## Calculated mean nearest-neighbour distance and density for crystals of space group Imm2

Listed are 9 crystals of space group Imm2 with their mean nearest-neighbour distance and density, as calculated in UPET 0.3.1 with PET-OMat-S. The mean atomic mass was not calculated but followed from the formula.

```
crystal,mean nearest-neighbour distance (Å),mean atomic mass (u),density (g/cm³)
TiVO4,1.91,27,3.865
HfNbMoN3,2.16,68,10.193
YAlGaN3,2.10,38,5.647
Ge9Sn,2.51,77,5.102
Co3Pd,2.51,71,9.722
ZrHfTaNb2N5,2.22,71,10.354
Y2Sc2Ga3N7,2.19,41,5.762
Ga2SbP3,2.44,59,4.326
Y2Sc2In3N7,2.32,51,6.412
```

On the whole, a higher mean atomic mass went with a larger mean nearest-neighbour distance in this table. The comparison of HfNbMoN3 with Y2Sc2In3N7 ran the other way. With 68 u against 51 u, HfNbMoN3 had the higher mean atomic mass, yet its mean nearest-neighbour distance of 2.16 Å was smaller than the 2.32 Å of Y2Sc2In3N7. The tendency also failed for ZrHfTaNb2N5 compared with Ga2SbP3: the mean atomic mass was 71 u for ZrHfTaNb2N5 and 59 u for Ga2SbP3, so ZrHfTaNb2N5 had the higher mean atomic mass, but the mean nearest-neighbour distance of ZrHfTaNb2N5 (2.22 Å) was smaller than that of Ga2SbP3 (2.44 Å).